The table lists density of states near the Fermi level and volume per atom for 9 crystals that contain phosphorus, calculated with LDA in SIESTA 5.4.2. Calculated densities with LDA are usually slightly too high, because the volumes are slightly smaller than measured.

```
crystal   structure  DOS within 0.2 eV of the Fermi level (states/eV per atom)  volume per atom (Å³)
WP             Pnma                                                       0.39                14.110
ZrHfCoP          Pm                                                       0.77                15.571
ZrHfIrP          Pm                                                       0.64                17.135
MgZn3P2S     P4/mmm                                                       0.34                17.968
Al3SbPN          Cm                                                       0.17                18.064
InP       rock salt                                                       0.54                20.238
InP       NiAs type                                                       0.36                20.552
Cd3AsP         Cmme                                                       0.22                23.625
SnP            R-3m                                                       0.10                25.531
```

Crystals with a larger volume per atom mostly have a lower density of states near the Fermi level. Compare ZrHfIrP (volume per atom 17.135 Å³, density of states near the Fermi level 0.64 states/eV per atom) with WP (volume per atom 14.110 Å³, density of states near the Fermi level 0.39 states/eV per atom). Here the crystal with the larger volume per atom has the higher density of states near the Fermi level. The largest value of density of states near the Fermi level is found for ZrHfCoP, the smallest for SnP. The two values are 0.77 states/eV per atom and 0.10 states/eV per atom.